The following values of minimum direct gaps were obtained from PBEsol+D3(BJ) calculations in SIESTA for 13 crystals of three elements. Prior to the calculations, each crystal structure had been relaxed with PBEsol. The column of mean atomic mass requires no calculation, as it is determined by the formula.

| crystal | structure | minimum direct gap (eV) | mean atomic mass (u) |
|---|---|---|---|
| Si2N2O | Cmc2_1 | 5.14 | 20.0 |
| Ca2PbF6 | P-3m1 | 4.92 | 44.6 |
| SrCO3 | Pnma | 4.39 | 29.5 |
| Al2GaN3 | Cmc2_1 | 3.42 | 27.6 |
| AlGaO3 | C2/m | 3.40 | 28.9 |
| Si3Ge3N8 | P-6 | 3.25 | 29.6 |
| MgAl2C2 | P-3m1 | 2.92 | 20.5 |
| SiGeO4 | I4_1md | 2.81 | 27.5 |
| InAlN2 | Pna2_1 | 1.71 | 42.5 |
| AlBiO3 | P6_3/mmc | 1.54 | 56.8 |
| GaInP2 | Pmn2_1 | 1.14 | 61.6 |
| Zn4HgS5 | R3m | 1.05 | 62.2 |
| Al3SbAs2 | Imm2 | 1.04 | 58.8 |

The minimum direct gap ranges from 1.04 eV for Al3SbAs2 to 5.14 eV for Si2N2O. In most cases, the crystals with a larger minimum direct gap are those with a lower mean atomic mass. An exception is found in Ca2PbF6 and SiGeO4: although the minimum direct gap of Ca2PbF6 is larger (4.92 eV against 2.81 eV), its mean atomic mass is higher than that of SiGeO4 (44.6 u against 27.5 u). A further exception is SrCO3. Its minimum direct gap of 4.39 eV is larger than the 2.92 eV of MgAl2C2, yet its mean atomic mass, 29.5 u, is higher than that of MgAl2C2 (20.5 u).